## Net spin moments per atom across a set of crystals that contain oxygen

Calculated values of net spin moments per atom for 14 crystals that contain oxygen are collected in the table. The calculations used PBEsol in VASP. The crystal structures were relaxed beforehand with another method, PBE. The mean atomic mass needs no calculation of the crystal, since the formula fixes it.

```
crystal            net moment per atom (μB)  mean atomic mass (u)
SrIrO3 (Cmcm)                          0.07                    66
Cd2CuSnO4 (Pmm2)                       0.12                    59
HfCo2WO8 (Amm2)                        0.67                    51
La2MnNiO6 (Fm-3m)                      0.50                    49
La2TiVO6 (P4/mmm)                      0.14                    47
MgZn2Cd2CoO6 (Cm)                      0.26                    45
Y3TiO6 (R3)                            0.10                    41
ZnCoNiO4 (Imma)                        0.14                    35
Fe3O4 (Fd-3m)                          0.57                    33
Mg3Cu5O8 (Pm)                          0.13                    32
VFeO3 (R32)                            0.00                    31
CaMgTi4O8 (Amm2)                       0.00                    27
VAl3O6 (R3)                            0.20                    23
Li8CoO6 (P6_3cm)                       0.33                    14
```

Here, knowing the net spin moment per atom of a crystal says little about its mean atomic mass.